Table of distance to the site's neighbours and change in volume per atom for mercury-doped crystals

This table contains calculated distance to the site's neighbours and change in volume per atom for 10 mercury-doped crystals. Method: PBEsol. Program: VASP.

| crystal | crystal structure | defect | mean distance to neighbours (Å) | change in volume (%) |
|---|---|---|---|---|
| LaYAl2O6 | R32 | Hg-doped, cell of 40 atoms | 2.1896 | 5.042 |
| Sc3AlN4 | R-3m | Hg-doped, cell of 32 atoms | 2.2987 | 3.326 |
| Al2InN3 | P3m1 | Hg-doped, cell of 36 atoms | 2.2689 | 2.756 |
| AlGaB2N4 | P3m1 | Hg-doped, cell of 32 atoms | 2.0967 | 2.430 |
| LuAl3O6 | R3 | Hg-doped, cell of 40 atoms | 2.2700 | 2.363 |
| GaAlP2 | R3m | Hg-doped, cell of 32 atoms | 2.4986 | 1.016 |
| Ga4InSb5 | R3m | Hg-doped, cell of 30 atoms | 2.7549 | 0.664 |
| GaIn3S6 | R3 | Hg-doped, cell of 30 atoms | 2.7105 | 0.274 |
| NaI | I4/mmm | Hg-doped, −1.2% biaxial strain in the (001) plane, cell of 32 atoms | 3.2153 | 0.209 |
| Al2In3AsP4 | Cm | Hg-doped, cell of 30 atoms | 2.5419 | -0.268 |

A larger change in volume per atom mostly goes with a smaller distance to the site's neighbours in this set. An exception is Hg-doped Sc3AlN4: its change in volume per atom is larger than that of Hg-doped AlGaB2N4 (3.326 % against 2.430 %), but its distance to the site's neighbours is larger (2.2987 Å against 2.0967 Å).

The change in volume per atom is largest for Hg-doped LaYAl2O6 (5.042 %) and smallest for Hg-doped Al2In3AsP4 (-0.268 %). The 7 crystals that contain aluminium have a mean change in volume per atom of 2.381 %, the remaining ones a mean of 0.382 %.